The table that follows gives calculated values of density and volume per atom for 11 crystals that contain ruthenium. All calculations were run in Quantum ESPRESSO with PBEsol.

| crystal | structure | density (g/cm³) | volume per atom (Å³) |
|---|---|---|---|
| Ru3O4 | Fd-3m | 7.839 | 11.1 |
| NiRu | P4/mmm | 11.138 | 11.9 |
| TiRuWC | P6_3mc | 11.505 | 12.4 |
| IrRu | P4/nmm | 17.791 | 13.7 |
| NiPtRu2 | Cm | 14.449 | 13.1 |
| CoNiRu2 | P-6m2 | 11.104 | 12.0 |
| RuMo3 | P2_1/m | 10.776 | 15.0 |
| RuSO | Pmn2_1 | 6.917 | 11.9 |
| Ti2Al3Ru | I-4m2 | 5.032 | 15.3 |
| TaNb2Ru9 | P-3m1 | 12.377 | 14.3 |
| Ir5Ru3 | Amm2 | 19.044 | 13.8 |

- No clear relation between density and volume per atom emerges from this table.
- The density follows directly from two quantities: the mean atomic mass and the volume per atom. Their ratio, in u per Å³, times 1.6605 is the density in g/cm³.
- At the upper end of the volume per atom values stands Ti2Al3Ru with 15.3 Å³. The lower end is held by Ru3O4, with 11.1 Å³.